This table gives band gaps for 12 crystals that contain caesium. The values are not measured. They were calculated with r2SCAN, using VASP 6.6.1. All structures had first been relaxed with PBE. The properties were then calculated with another method. Unlike the other columns, the mean atomic mass is fixed by the formula and needs no calculation.

\begin{tabular}{lrrr}
\hline
crystal & structure & mean atomic mass (u) & band gap (eV) \\
\hline
CsNaF2 & R-3m & 48.5 & 6.238 \\
Cs2KInF6 & Fm-3m & 53.4 & 6.287 \\
CsH & CsCl type & 67.0 & 3.151 \\
Cs4VBiCl12 & P-3m1 & 67.6 & 0.000 \\
Cs2BiPO4 & C2 & 71.2 & 2.158 \\
CsSbP2 & Fd-3m & 79.2 & 0.000 \\
CsNaNbSe2 & P3m1 & 81.3 & 0.000 \\
Cs4RbBr2F3 & P4/mmm & 83.4 & 4.721 \\
Cs2PbO3 & Cmc2\_1 & 86.8 & 1.842 \\
Cs2Ba2I3Cl3 & Pmmm & 102.8 & 4.364 \\
Cs8BaPbBr12 & R-3 & 107.6 & 4.435 \\
Cs2SnPbI6 & Pmn2\_1 & 135.3 & 2.481 \\
\hline
\end{tabular}

For these crystals, the band gap and the mean atomic mass are not related in any obvious way. If we take the 3 crystals that contain fluorine, their average band gap is 5.749 eV. The remaining crystals average 2.048 eV.